Calculated ionisation energy, electron affinity and minimum direct gap for films with (100) faces that contain oxygen

VASP calculations at the r2SCAN level gave the ionisation energy, electron affinity and minimum direct gap of the 11 films with (100) faces that contain oxygen listed here. The structures were relaxed beforehand with PBEsol.

| crystal | crystal structure | film | ionisation energy (eV) | electron affinity (eV) | minimum direct gap (eV) |
|---|---|---|---|---|---|
| La2Si3N4O3(100) | P-42_1m | 3.9 Å | 4.655 | 1.5 | 3.201 |
| Y2Si3N4O3(100) | P-42_1m | 3.8 Å | 5.192 | 2.1 | 3.165 |
| Ca2SnO4(100) | Pbam | 8.6 Å | 5.861 | 3.7 | 2.186 |
| HfTiO4(100) | C2/m | 10.0 Å | 6.257 | 3.9 | 2.523 |
| ZrGeO4(100) | I-4m2 | 7.6 Å | 6.949 | 3.6 | 3.628 |
| ZrSiO4(100) | I-4m2 | 3.7 Å | 7.669 | 3.3 | 4.637 |
| NbGaO4(100) | C2/m | 6.0 Å | 7.886 | 3.8 | 4.139 |
| GaNO4(100) | I-4 | 9.1 Å | 8.100 | 4.6 | 3.618 |
| MgGeO3(100) | C2/m | 12.4 Å | 8.298 | 4.7 | 3.674 |
| GeO2(100) | P4_32_12 | 10.0 Å | 8.749 | 5.0 | 3.740 |
| SiGeO4(100) | P-42_1m | 8.6 Å | 8.888 | 5.2 | 3.675 |

The largest electron affinity belongs to SiGeO4(100), the smallest to La2Si3N4O3(100). Crystals with a larger electron affinity mostly have a higher ionisation energy. Ca2SnO4(100) runs against this: its electron affinity is larger than that of ZrSiO4(100) (3.7 eV against 3.3 eV), but its ionisation energy is lower (5.861 eV against 7.669 eV). Mean electron affinity: 2.7 eV for the 3 crystals that contain nitrogen, 4.2 eV for the rest.